### Calculated formation energy and mean nearest-neighbour distance of crystals of three elements

The table lists 12 crystals of three elements with their formation energy and mean nearest-neighbour distance. All values were calculated with PET-OMat-S in UPET 0.3.1.

```
crystal,structure,formation energy (eV/atom),mean nearest-neighbour distance (Å)
Sb2Se8I,I422,0.0448,2.602
GeSn6C5,Cm,0.7548,2.242
Cd5Hg2S7,R3m,-0.4962,2.574
LaAl2Ga2,P-3m1,-0.3082,2.704
Ti2SiGe,P-6m2,-0.3960,2.599
TaCo4Mo,F-43m,-0.0937,2.488
LaInPb,I4_1md,-0.3683,3.086
Ta3AlCo8,R3m,-0.2434,2.474
Si2GeC,Pmn2_1,0.1636,2.033
Si2Ge3C3,R3m,0.4368,2.033
Fe3Co3Pt2,Pmmm,-0.1055,2.575
Sc2AlAs3,P-6m2,-0.8423,2.723
```

Crystals with a higher formation energy mostly have a smaller mean nearest-neighbour distance. There are exceptions. Among the departures from this tendency is Sb2Se8I. Its formation energy of 0.0448 eV/atom exceeds the -0.4962 eV/atom of Cd5Hg2S7, whereas its mean nearest-neighbour distance (2.602 Å) is larger than the 2.574 Å found for Cd5Hg2S7. Compare LaAl2Ga2 with Ti2SiGe as well. Their formation energies are -0.3082 eV/atom and -0.3960 eV/atom, so the formation energy of LaAl2Ga2 is higher. Their mean nearest-neighbour distances are 2.704 Å and 2.599 Å. The mean nearest-neighbour distance of LaAl2Ga2 is thus larger, which again goes against the trend. The formation energy is highest for GeSn6C5 (0.7548 eV/atom) and lowest for Sc2AlAs3 (-0.8423 eV/atom). Split the table in two. The 3 crystals that contain carbon have a mean formation energy of 0.4517 eV/atom. The remaining ones average -0.3121 eV/atom.